Volumes per atom across crystals of space group Pmm2 that contain silicon

For this table we took 13 crystals of space group Pmm2 that contain silicon and ran r2SCAN calculations in the unnamed plane-wave code to get their volumes per atom. Mean atomic mass was taken straight from the formula rather than from the calculations.

| crystal | volume per atom (Å³) | mean atomic mass (u) |
|---|---|---|
| Ta2SiGe | 16.3 | 115.7 |
| WMoSiN | 12.8 | 80.5 |
| ZrTiTa2Si4 | 16.0 | 76.7 |
| Ni2PtSi2Ge | 13.1 | 73.5 |
| SiGe2Sn | 25.0 | 73.0 |
| TaV2MoSi4 | 14.1 | 61.4 |
| NbV2WSi4 | 14.2 | 61.4 |
| ZrTiNb2Si4 | 16.1 | 54.7 |
| ZrHf2SiO8 | 10.7 | 50.4 |
| Co2PdRuSi8 | 13.8 | 45.8 |
| Ti2VMoSi4 | 14.3 | 44.4 |
| SiGe4C3 | 14.4 | 44.3 |
| ZrTiV2Si4 | 15.0 | 44.2 |

Put side by side, mean atomic mass and volume per atom showed no clear relation for these crystals. We grouped together the 4 crystals that contain germanium. Their volume per atom averaged 17.2 Å³, while the other crystals averaged 14.1 Å³. With almost equal mean atomic masses (73.5 u for Ni2PtSi2Ge, 73.0 u for SiGe2Sn), the two still differed clearly in volume per atom, 13.1 Å³ against 25.0 Å³. The largest volume per atom in the table belonged to SiGe2Sn (25.0 Å³), and the smallest volume per atom belonged to ZrHf2SiO8 (10.7 Å³).